### Electron affinity and ionisation energy for sheets that contain molybdenum

Each row is one of 10 sheets that contain molybdenum. The columns hold electron affinity and ionisation energy. The values come from HSE06@PBE calculations run in GPAW. Geometries were taken from an r2SCAN relaxation done beforehand.

```
crystal	electron affinity (eV)	ionisation energy (eV)
W2MoTe4Se2	3.4	4.94
W2MoTe2Se2S2	3.4	5.20
Mo2TeSe2S	3.5	5.31
WMo2Se6	3.5	5.38
WMoSe2S2	3.5	5.65
W2MoSe2S4	3.6	5.70
WMoSeS3	3.6	5.79
Mo2SeS3	3.8	5.88
CdMoTeO6	4.2	8.88
ZrMo2O8	4.9	9.98
```

Where the electron affinity is larger, the ionisation energy is usually higher too. For the 6 crystals that contain tungsten, the electron affinity averages 3.5 eV. For all others it averages 4.1 eV.